Films that contain lanthanum: electron affinity, ionisation energy and band gap

The table lists electron affinity, ionisation energy and band gap for 11 films that contain lanthanum. All values were calculated with PBE in GPAW.

| crystal | crystal structure | film | electron affinity (eV) | ionisation energy (eV) | band gap (eV) |
|---|---|---|---|---|---|
| SrLaI4(001) | C2/c | 12.4 Å | 2.422 | 2.643 | 0.221 |
| La2AgIrSb2(11-20) | R3m | 7.1 Å | 3.230 | 3.618 | 0.389 |
| CsLaNF(11-20) | R3m | 3.9 Å | 1.235 | 2.192 | 0.956 |
| Li3LaSeC(11-20) | P3m1 | 10.1 Å | 1.933 | 2.914 | 0.981 |
| LaNbSi2O8(100) | I-4m2 | 3.5 Å | 5.381 | 6.658 | 1.278 |
| CaLaAlO4(100) | I4mm | 5.6 Å | 1.915 | 3.970 | 2.056 |
| Ba2LaTaO6(010) | C2/m | 6.1 Å | 2.387 | 4.503 | 2.116 |
| RbLaO2(11-20) | R-3m | 3.8 Å | 1.200 | 3.348 | 2.148 |
| La2ScInO6(010) | P2_1/c | 8.6 Å | 2.836 | 5.429 | 2.592 |
| LaTiTaO6(11-20) | P312 | 5.3 Å | 3.829 | 6.949 | 3.119 |
| La2MgTiO6(010) | P2_1/c | 5.7 Å | 1.882 | 5.131 | 3.249 |

The highest ionisation energy belongs to LaTiTaO6(11-20), at 6.949 eV. The lowest belongs to CsLaNF(11-20), at 2.192 eV. The trend is positive. A higher ionisation energy usually comes with a larger band gap. Compare LaNbSi2O8(100) with RbLaO2(11-20). The ionisation energy of LaNbSi2O8(100) is higher, at 6.658 eV against 3.348 eV. The band gap of LaNbSi2O8(100) is smaller, at 1.278 eV against 2.148 eV. This breaks the trend. Another departure involves La2AgIrSb2(11-20) and Li3LaSeC(11-20). With 3.618 eV, La2AgIrSb2(11-20) exceeds the 2.914 eV of Li3LaSeC(11-20) in ionisation energy. The band gap of La2AgIrSb2(11-20) still does not follow. At 0.389 eV, it is smaller than the 0.981 eV of Li3LaSeC(11-20). The 7 crystals that contain oxygen have a mean ionisation energy of 5.141 eV. The others average 2.842 eV.